### Crystals that contain arsenic: volume per atom, formation energy and electronic permittivity

For this exercise I calculated the volume per atom, formation energy and electronic permittivity of 13 crystals that contain arsenic with PBE, running VASP, and collected the results in the table below. These results do not show that every crystal here can be made, and a few exist only on paper.

| crystal | volume per atom (Å³) | formation energy (eV/atom) | electronic relative permittivity |
|---|---|---|---|
| B6As (R-3m) | 9.326 | −0.170 | 7.69 |
| Tl3AsS3 (R3m) | 29.146 | −0.311 | 8.46 |
| Al2Ga2AsP3 (Cm) | 21.516 | −0.479 | 9.90 |
| Al2GaAs2P (I-4m2) | 22.658 | −0.479 | 10.29 |
| Al6As5P (P31m) | 23.060 | −0.505 | 9.26 |
| Al3As2P (I-4m2) | 22.603 | −0.528 | 9.06 |
| Al5AsP4 (I-4) | 21.357 | −0.600 | 8.42 |
| Li3As (Fm-3m) | 14.402 | −0.702 | 8.67 |
| Li3As (P6_3/mmc) | 16.062 | −0.725 | 7.56 |
| CaCdAsBr (Pmm2) | 36.534 | −0.902 | 5.71 |
| TaAsO5 (P4/nmm) | 13.246 | −2.003 | 4.39 |
| LaScAs2O8 (I-4m2) | 13.807 | −2.246 | 3.94 |
| LaTiAsO6 (P312) | 12.985 | −2.561 | 4.70 |

On the whole, electronic permittivity rises with formation energy in this table, though not in every case. Compare B6As with Al6As5P: with formation energy values of −0.170 eV/atom and −0.505 eV/atom, the formation energy of B6As is higher. Its electronic permittivity, however, is lower, at 7.69 against 9.26. No crystal in the table has an electronic permittivity above that of Al2GaAs2P (10.29) or below that of LaScAs2O8 (3.94). A mean electronic permittivity of 4.34 holds for the 3 crystals that contain oxygen, and one of 8.50 for all others.